**Maximum shift of a host atom, outward shift of the neighbours and density of states near the Fermi level of point defects in crystals that contain phosphorus**

Calculations with PBEsol in the unnamed plane-wave code gave the maximum shift of a host atom, outward shift of the neighbours and density of states near the Fermi level listed here for 7 point defects in crystals that contain phosphorus.

| crystal | crystal structure | defect | max. shift of a host atom (Å) | mean outward shift of neighbours (Å) | DOS within 0.4 eV of the Fermi level (states/eV per atom) |
|---|---|---|---|---|---|
| TiP | rock salt | P vacancy, cell of 31 atoms | 0.143 | 0.1 | 0.63 |
| WP2 | C2/m | P vacancy (6-fold site), cell of 35 atoms | 0.162 | 0.0 | 0.40 |
| Ta2AsP | P-6m2 | Ta vacancy, cell of 35 atoms | 0.060 | 0.0 | 0.37 |
| ThAgPO | P4/nmm | Th vacancy, cell of 31 atoms | 0.228 | 0.2 | 0.36 |
| Ga5PN4 | R3m | Ga vacancy (site 2 of 5), cell of 29 atoms | 0.279 | 0.3 | 0.27 |
| AlP | NiAs type | Al-on-P antisite, cell of 72 atoms | 0.218 | 0.2 | 0.15 |
| InBP2 | R3m | P vacancy (4-fold site), cell of 27 atoms | 0.417 | 0.3 | 0.14 |

Where the density of states near the Fermi level is higher, the outward shift of the neighbours is mostly smaller. Compare the P vacancy in TiP and the Ta vacancy in Ta2AsP: the density of states near the Fermi level is 0.63 states/eV per atom for the P vacancy in TiP and 0.37 states/eV per atom for the Ta vacancy in Ta2AsP, while the outward shift of the neighbours is 0.1 Å and 0.0 Å. So the crystal with the higher density of states near the Fermi level here has the larger outward shift of the neighbours. The highest density of states near the Fermi level in the table belongs to the P vacancy in TiP, at 0.63 states/eV per atom, and the lowest to the P vacancy in InBP2, at 0.14 states/eV per atom.